Listed are 12 films with (0001) faces with their band gap, electron affinity and ionisation energy, all calculated with HSE06@PBE as implemented in GPAW. Before these calculations, all structures had been relaxed with PBEsol.

```
crystal        crystal structure                     film  band gap (eV)  electron affinity (eV)  ionisation energy (eV)
SnO2(0001)                P3_121                    6.3 Å           2.99                   6.211                     9.2
GeO2(0001)                P3_121                    7.6 Å           4.54                   5.081                     9.6
In2S3(0001)                 R-3c                    8.8 Å           2.69                   4.783                     7.5
Ga2Se3(0001)              P6_122                   16.0 Å           1.88                   4.466                     6.3
SiO2(0001)                P3_121                    7.3 Å           5.53                   4.338                     9.9
GaInO3(0001)                 R-3                   18.8 Å           3.31                   4.170                     7.5
SiGe(0001)                  R-3m         19.2 Å, H-capped           1.38                   3.441                     4.8
Al5InO9(0001)                  –  13 Å, In at the surface           3.61                   2.139                     5.8
Bi2O3(0001)                 R-3c                    9.2 Å           3.16                   1.746                     4.9
K3Sb(0001)              P6_3/mmc                   16.0 Å           1.00                   1.720                     2.7
Al2O3(0001)                 R-3c                   10.9 Å           6.52                   1.355                     7.9
C(0001)                 P6_3/mmc         12.5 Å, H-capped           3.04                   0.697                     3.7
```

- Where the band gap is larger, the ionisation energy is mostly higher too.
- The tendency does not hold for Al5InO9(0001) and SnO2(0001). With a larger band gap (3.61 eV against 2.99 eV), Al5InO9(0001) still has a lower ionisation energy (5.8 eV against 9.2 eV).
- The same deviation occurs for Bi2O3(0001) and In2S3(0001). With a band gap of 3.16 eV against 2.69 eV, Bi2O3(0001) has the larger band gap, while its ionisation energy (4.9 eV) is lower than that of In2S3(0001) (7.5 eV).
- For the 7 crystals that contain oxygen, the mean band gap comes to 4.24 eV, while the other crystals give 2.00 eV.